## Table of change in volume per atom and distance to the site's neighbours for point defects in crystals that contain tantalum

Calculations with PET-OMat-S in UPET 0.3.1 give the change in volume per atom and distance to the site's neighbours of the 13 point defects in crystals that contain tantalum listed below.

| crystal | crystal structure | defect | change in volume (%) | mean distance to neighbours (Å) |
|---|---|---|---|---|
| LaTaSi2O8 | I-4m2 | 16.7% Sb | 4.226 | 1.9648 |
| TaSiC2 | P3m1 | 25% V | -2.744 | 1.9702 |
| LuYTa2O8 | C2 | 6.25% N | 0.556 | 1.9803 |
| TaCrO4 | Cmmm | Ru-doped, cell of 24 atoms | -1.429 | 1.9934 |
| TaMoN2 | P-6 | W-doped, cell of 36 atoms | 0.066 | 2.1399 |
| TaSi5C6 | P3m1 | P-doped, cell of 48 atoms | 2.269 | 2.1583 |
| TaNO | C2/m | Bi-doped, cell of 48 atoms | 1.524 | 2.2357 |
| Ta3Nb5N8 | P3m1 | 12.5% O | 0.666 | 2.3174 |
| TaCo4Ir | F-43m | Zn-doped, cell of 24 atoms | 0.574 | 2.4060 |
| Hf5TaCN5 | P3m1 | P-doped, cell of 48 atoms | 1.833 | 2.4236 |
| TaCo6Mo | P4/mmm | Nb-doped, cell of 32 atoms | 0.657 | 2.5684 |
| Ta2W3Mo2 | Fmm2 | 8.33% Nb | 0.399 | 2.7734 |
| Ti2TaAl5 | P4/mmm | Nb-doped, cell of 32 atoms | 0.033 | 2.8378 |

Of all entries, LaTaSi2O8 with 16.7% Sb shows the largest change in volume per atom and TaSiC2 with 25% V the smallest change in volume per atom. Knowing the distance to the site's neighbours of a crystal here says little about its change in volume per atom. For LaTaSi2O8 with 16.7% Sb and TaSiC2 with 25% V, the distances to the site's neighbours almost match at 1.9648 Å and 1.9702 Å, yet the changes in volume per atom are clearly apart, 4.226 % against -2.744 %.